# Point defects in crystals that contain oxygen compared by defect formation energy, maximum shift of a host atom and outward shift of the neighbours

This brief covers 10 point defects in crystals that contain oxygen. For each, it gives defect formation energy, maximum shift of a host atom and outward shift of the neighbours. The values come from PET-OMAD-S calculations run in UPET.

| crystal | crystal structure | defect | defect formation energy (eV) | max. shift of a host atom (Å) | mean outward shift of neighbours (Å) |
|---|---|---|---|---|---|
| Ga2CO | P3m1 | Ga vacancy (next to 1 C and 3 O), cell of 35 atoms | 0.573 | 1.0 | 0.50 |
| W3MoO12 | P4mm | Mo-on-W antisite (site 1 of 3), cell of 32 atoms | 0.948 | 0.0 | -0.01 |
| NbRu3O8 | Cmmm | Ru vacancy (site 1 of 2), cell of 23 atoms | 2.785 | 0.3 | 0.16 |
| Ir2RuWO8 | Cmmm | W-on-Ir antisite, cell of 24 atoms | -3.124 | 0.1 | -0.03 |
| BaSrZrNbO6 | F-43m | Ba vacancy, cell of 39 atoms | 2.226 | 0.1 | 0.08 |
| SrCaIr3O8 | R3m | Ca-on-Ir antisite, cell of 26 atoms | -4.497 | 0.3 | 0.24 |
| MgTi2O4 | spinel | Mg vacancy, cell of 27 atoms | 1.643 | 0.1 | 0.10 |
| ScInCu2O4 | P-3m1 | Sc-on-In antisite, −1% biaxial strain in the (0001) plane, cell of 32 atoms | -4.811 | 0.1 | -0.05 |
| Ag2PdO2 | Immm | Ag-on-Pd antisite, cell of 35 atoms | 0.529 | 0.3 | 0.31 |
| ZrO2 | P2_1/c | O vacancy (4-fold site), cell of 23 atoms | 1.346 | 0.1 | 0.00 |

Sorting by outward shift of the neighbours roughly sorts by maximum shift of a host atom too. The crystals with a larger outward shift of the neighbours mostly show a larger maximum shift of a host atom. The Mo-on-W antisite in W3MoO12 goes against this trend. Its outward shift of the neighbours is larger than that of the Sc-on-In antisite in ScInCu2O4, -0.01 Å against -0.05 Å. Yet its maximum shift of a host atom is smaller, 0.0 Å against 0.1 Å. No crystal here exceeds the Ga vacancy in Ga2CO in outward shift of the neighbours, at 0.50 Å. None falls below the Sc-on-In antisite in ScInCu2O4, at -0.05 Å.

Each defect is neutral. Its energy counts atoms as exchanged with the pure elements.